The Poisson's ratio and mean nearest-neighbour distance of 13 crystals that contain germanium are shown below. They were computed with UPET 0.3.1 at the PET-MAD-S 1.6 level.

<table>
<tr><th>crystal</th><th>structure</th><th>Poisson's ratio</th><th>mean nearest-neighbour distance (Å)</th></tr>
<tr><td>TaVGe</td><td>P3m1</td><td>0.368</td><td>2.57</td></tr>
<tr><td>LaSiGe</td><td>P2/c</td><td>0.360</td><td>2.66</td></tr>
<tr><td>ZrPd3Si3Ge</td><td>Pm</td><td>0.359</td><td>2.50</td></tr>
<tr><td>TaNbSiGe</td><td>Pmmm</td><td>0.327</td><td>2.61</td></tr>
<tr><td>ZnCu2GeS4</td><td>Aem2</td><td>0.313</td><td>2.26</td></tr>
<tr><td>K6Au2Si3Ge5</td><td>Pm</td><td>0.273</td><td>2.79</td></tr>
<tr><td>Si7GeSn4</td><td>Cm</td><td>0.265</td><td>2.45</td></tr>
<tr><td>Zr3NbSi2Ge2</td><td>Pm</td><td>0.242</td><td>2.61</td></tr>
<tr><td>Si9Ge</td><td>Cm</td><td>0.238</td><td>2.36</td></tr>
<tr><td>Si7Ge</td><td>I-42m</td><td>0.237</td><td>2.36</td></tr>
<tr><td>ZnBeGe2As2P2</td><td>C2</td><td>0.225</td><td>2.28</td></tr>
<tr><td>GeSe</td><td>R3m</td><td>0.217</td><td>2.64</td></tr>
<tr><td>WMoSiGe3</td><td>Cm</td><td>0.170</td><td>2.64</td></tr>
</table>

The mean nearest-neighbour distance does not follow the Poisson's ratio in any clear way here. The mean nearest-neighbour distance ranges from 2.26 Å for ZnCu2GeS4 to 2.79 Å for K6Au2Si3Ge5.